# Calculated change in volume per atom, distance to the site's neighbours, substitution energy and density of states near the Fermi level for point defects in crystals that contain hydrogen

The table below gives the change in volume per atom, distance to the site's neighbours, substitution energy and density of states near the Fermi level of 9 point defects in crystals that contain hydrogen, as calculated with r2SCAN in VASP 6.6.1.

| crystal | crystal structure | defect | change in volume (%) | mean distance to neighbours (Å) | substitution energy (eV) | DOS within 0.4 eV of the Fermi level (states/eV per atom) |
|---|---|---|---|---|---|---|
| NbH | I4/mmm | Sb-doped, cell of 32 atoms | 0.99 | 2.248 | 1.455 | 0.5 |
| LuH2 | fluorite | Y-doped, cell of 24 atoms | 1.46 | 2.221 | -0.112 | 0.2 |
| InH2F | P4/mmm | O-doped, cell of 32 atoms | -1.71 | 2.012 | 3.132 | 0.1 |
| BaGa2H2 | P-3m1 | Al-doped, cell of 30 atoms | 0.39 | 1.683 | 0.257 | 0.1 |
| TiH2 | fluorite | N-doped, cell of 24 atoms | 3.84 | 1.916 | -1.182 | 0.4 |
| NbH2 | fluorite | F-doped, cell of 24 atoms | 4.86 | 2.221 | -1.974 | 0.3 |
| YZrHCl | R3m | Sc-doped, cell of 28 atoms | -1.52 | 2.728 | -0.106 | 0.8 |
| Y2H2C | P-3m1 | B-doped, cell of 30 atoms | 1.42 | 2.601 | 1.933 | 0.3 |
| HfH2 | I4/mmm | W-doped, cell of 48 atoms | -1.09 | 1.939 | 3.117 | 0.2 |

The largest change in volume per atom in the table is found for F-doped NbH2 (4.86 %), and the smallest for O-doped InH2F (-1.71 %). The substitution energy and the change in volume per atom broadly run in opposite directions: the crystals with a higher substitution energy mostly have a smaller change in volume per atom. An exception is seen with B-doped Y2H2C and Sc-doped YZrHCl: B-doped Y2H2C has the higher substitution energy (1.933 eV against -0.106 eV), yet its change in volume per atom (1.42 %) is larger than that of Sc-doped YZrHCl (-1.52 %). Only neutral defects were considered, and their energies were obtained for atoms exchanged with the pure elements.